## Calculated minimum direct gaps of crystals that contain phosphorus

For 9 crystals that contain phosphorus, the minimum direct gaps were determined by calculation. The method was G0W0@PBE and the code was ABINIT 10.8.3. Prior to these calculations, all structures were relaxed using r2SCAN. The mean atomic mass requires no calculation, as it is fixed by the chemical formula.

| crystal | structure | mean atomic mass (u) | minimum direct gap (eV) |
|---|---|---|---|
| InP | zinc blende | 72.9 | 1.2 |
| RuP2 | Pnnm | 54.3 | 1.4 |
| AlGa2As2P | P3m1 | 57.9 | 1.6 |
| AlBP2 | P-4m2 | 24.9 | 1.7 |
| AlInAsP | P3m1 | 61.9 | 1.9 |
| AlBPN | P3m1 | 20.7 | 2.3 |
| KMgP | P4/nmm | 31.5 | 2.4 |
| AlP | wurtzite | 29.0 | 3.3 |
| BP | zinc blende | 20.9 | 4.3 |

The minimum direct gap and the mean atomic mass broadly move in opposite directions: where the former is larger, the latter is usually lower. Comparing AlInAsP with RuP2 illustrates a departure from the trend. With a minimum direct gap of 1.9 eV against 1.4 eV, AlInAsP might be expected to follow the pattern, yet its mean atomic mass of 61.9 u is higher than the 54.3 u found for RuP2. BP shows the largest minimum direct gap of the set (4.3 eV). At the other end lies InP, with 1.2 eV.

The synthesisability of all these crystals cannot be assessed from such calculations, and certain of them are known only as hypothetical structures.